Here are effective hole mass and minimum direct gap for 8 crystals that contain oxygen. The calculations used r2SCAN+rVV10 and were carried out in the unnamed plane-wave code. The input structures had been relaxed with PBE. The mean atomic mass is not a result of the calculations. It follows from the formula.

```
crystal,hole mass (mₑ),minimum direct gap (eV),mean atomic mass (u)
SrCdAg4O4 (C2),1.476,0.9,69.55
ZrTi2Pb3O9 (Cmm2),0.593,3.3,63.50
SiSn3O8 (Pmmm),1.885,1.5,42.68
ZrTiN2O (Cc),1.785,2.1,36.62
SrAg4SnO4 (C2),1.530,2.0,70.18
NbVZnCdO7 (P1),2.568,3.2,39.42
LuScTa2O8 (C2),2.145,4.4,59.15
ZrSnPb2O6 (I4mm),0.725,3.1,72.03
```

The effective hole mass ranges from 0.593 mₑ for ZrTi2Pb3O9 to 2.568 mₑ for NbVZnCdO7. A larger effective hole mass tends to go with a lower mean atomic mass. Compare SrAg4SnO4 with ZrTi2Pb3O9. The effective hole mass of SrAg4SnO4, 1.530 mₑ, is larger than the 0.593 mₑ of ZrTi2Pb3O9. The mean atomic mass of SrAg4SnO4, 70.18 u, is higher than the 63.50 u of ZrTi2Pb3O9. This goes against the tendency. The mean effective hole mass is 1.034 mₑ for the 3 crystals that contain zirconium. For the remaining crystals it is 1.921 mₑ.